Calculations with PET-OMAD-S in UPET gave the mean nearest-neighbour distance, minimum optical phonon frequency and maximum zone-centre phonon frequency without LO shift for 6 crystals that contain lead, which are tabulated below.

| crystal | mean nearest-neighbour distance (Å) | min. optical phonon at Γ (cm⁻¹) | max. phonon at Γ, no LO shift (cm⁻¹) |
|---|---|---|---|
| CdPbTe2 (R-3m) | 3.0620 | 56 | 123.11 |
| Pb2TeSe (R-3m) | 3.1022 | 47 | 117.25 |
| Ge11Pb3 (R3m) | 2.5286 | 19 | 261.92 |
| SiSn3Pb6 (R3m) | 2.8473 | 15 | 263.37 |
| ZnPb3Se4 (P3m1) | 2.7020 | −32 | 200.32 |
| TiNbPb2Se6 (P-3m1) | 2.6660 | −88 | 290.43 |

Crystals with a larger mean nearest-neighbour distance mostly showed a lower maximum zone-centre phonon frequency without LO shift. Against this tendency, the mean nearest-neighbour distance of SiSn3Pb6 (2.8473 Å) exceeded that of Ge11Pb3 (2.5286 Å), while the maximum zone-centre phonon frequency without LO shift of SiSn3Pb6, at 263.37 cm⁻¹, was higher than that of Ge11Pb3, at 261.92 cm⁻¹. In the phonon table, negative frequencies denoted imaginary modes, which indicated that the structure was not stable in this form.